**Table of net spin moment per atom and band gap on the k-point mesh for crystals that contain manganese**

The table covers 8 crystals that contain manganese. Their net spin moment per atom and band gap on the k-point mesh were not measured but calculated, using r2SCAN as implemented in VASP. Relaxed structures were taken from prior PBE+U calculations. Zero stands for any gap under 0.1 eV. Mean atomic masses were taken from the formulas, not from the calculations.

```
crystal      structure  net moment per atom (μB)  gap on the k-point mesh (eV)  mean atomic mass (u)
MnAlTl2F7         Imma                     0.000                           2.5                 56.70
LaMnSi2O7         Cmme                     0.000                           1.9                 32.91
Mn9Zn3O16           C2                     0.179                           1.0                 33.81
Cs4Rb2Mn2O7     P2_1/c                     0.400                           0.2                 61.63
La3MnO6         Cmc2_1                     0.400                           0.6                 56.77
MnMoBiO6            C2                     0.444                           0.4                 50.65
Sr3MnRuO7         I4mm                     0.475                           0.0                 44.24
Na2VMnO4          C2/m                     0.750                           0.3                 26.98
```

Where the net spin moment per atom was larger, the band gap on the k-point mesh was mostly smaller. An example that did not follow was MnMoBiO6 against Cs4Rb2Mn2O7. The net spin moment per atom was 0.444 μB for MnMoBiO6 and 0.400 μB for Cs4Rb2Mn2O7, yet the band gap on the k-point mesh of MnMoBiO6 (0.4 eV) was larger than that of Cs4Rb2Mn2O7 (0.2 eV).